Calculated minimum direct gaps of crystals of space group R-3m

Here we give the minimum direct gaps of 10 crystals of space group R-3m. The values come from revPBE calculations in FLEUR. Before these calculations, all structures had been relaxed with PBE. Unlike the other columns, the mean atomic mass follows directly from the formula.

| crystal | minimum direct gap (eV) | mean atomic mass (u) |
|---|---|---|
| AlAuO2 | 2.04 | 64.0 |
| AlCuO2 | 2.62 | 30.6 |
| TlBiTe2 | 0.51 | 167.1 |
| AlAgO2 | 2.97 | 41.7 |
| SiGe | 0.43 | 50.4 |
| Pb2TeS | 0.73 | 143.5 |
| LiAlO2 | 4.10 | 16.5 |
| B6P | 2.53 | 13.7 |
| TlSbTe2 | 0.21 | 145.3 |
| B6Sb | 2.33 | 26.7 |

Crystals with a higher mean atomic mass mostly have a smaller minimum direct gap. There are exceptions. Compare AlAgO2 and B6P: mean atomic mass 41.7 u and 13.7 u, minimum direct gap 2.97 eV and 2.53 eV. Here the crystal with the higher mean atomic mass has the larger minimum direct gap, against the trend. The minimum direct gap averages 0.48 eV over the 3 crystals that contain tellurium. Over the other crystals it averages 2.43 eV. LiAlO2 has the largest minimum direct gap in the table, 4.10 eV. TlSbTe2 has the smallest, 0.21 eV.